Films with (110) faces and their mean nearest-neighbour distance and surface energy

The table holds calculated mean nearest-neighbour distance and surface energy. It covers 16 films with (110) faces. The calculations used PBE in GPAW.

\begin{tabular}{lrrrr}
\hline
crystal & crystal structure & film & mean nearest-neighbour distance (Å) & surface energy (J/m²) \\
\hline
RbKAu2(110) & Heusler & 11.6 Å & 3.474 & 0.2 \\
BaSe(110) & rock salt & 4.7 Å & 3.092 & 0.5 \\
NaCl(110) & rock salt & 16.1 Å & 2.785 & 0.3 \\
Mo(110) & bcc & 6.6 Å & 2.671 & 2.9 \\
TiAlAgRu(110) & F-43m & 6.6 Å & 2.630 & 1.5 \\
Al2CuRu(110) & P4/mmm & 6.5 Å & 2.578 & 1.6 \\
WSiGe(110) & I4mm & 7.0 Å & 2.554 & 1.9 \\
WMoSi4(110) & P4/mmm & 9.1 Å & 2.545 & 2.2 \\
CdS(110) & zinc blende & 14.6 Å & 2.525 & 0.4 \\
Na2ClF(110) & P4/mmm & 8.0 Å & 2.474 & 0.1 \\
AlAs(110) & zinc blende & 6.1 Å & 2.468 & 0.8 \\
GaCo(110) & CsCl type & 8.1 Å & 2.463 & 1.4 \\
Fe3Si(110) & Fm-3m & 4.0 Å & 2.414 & 2.2 \\
AlP(110) & zinc blende & 5.8 Å & 2.356 & 1.0 \\
SiS2(110) & I-42d & 11.4 Å & 2.108 & 0.6 \\
ZnO(110) & rock salt & 9.2 Å & 2.063 & 1.4 \\
\hline
\end{tabular}

The highest surface energy belongs to Mo(110), at 2.9 J/m². The lowest surface energy belongs to Na2ClF(110), at 0.1 J/m². Sorting by surface energy gives no clear order in the mean nearest-neighbour distance.